Using GPAW with PBEsol+SOC, the band gap and electron affinity were calculated for 11 single layers, and the table below presents them side by side. Before these calculations, the crystal structures had been relaxed with a different method, namely PBEsol.

| crystal | band gap (eV) | electron affinity (eV) |
|---|---|---|
| HfSnS4 | 0.18 | 6.270 |
| Ti2SeS3 | 0.32 | 5.905 |
| AlGaPBr | 0.42 | 4.947 |
| Al2PBr | 0.45 | 4.359 |
| AlBSb2 | 0.67 | 4.204 |
| ZrCl2 | 0.98 | 2.966 |
| Zr3Cl4F2 | 1.10 | 2.930 |
| Zr3Cl2F4 | 1.26 | 2.891 |
| AlBAs2 | 1.44 | 3.717 |
| ZrF2 | 1.54 | 2.681 |
| AlBP2 | 1.63 | 3.675 |

HfSnS4 stands out with an electron affinity of 6.270 eV, the largest in the table, while the electron affinity of ZrF2, at 2.681 eV, is the smallest. As a tendency, the crystals whose electron affinity is larger show a smaller band gap, even if a few do not fit. AlBP2 and Zr3Cl2F4 run against this tendency. AlBP2 has the larger electron affinity (3.675 eV against 2.891 eV), while its band gap of 1.63 eV is larger than the 1.26 eV of Zr3Cl2F4. Among the crystals in the table, 4 contain zirconium. Their mean electron affinity is 2.867 eV, whereas the mean for the others is 4.725 eV.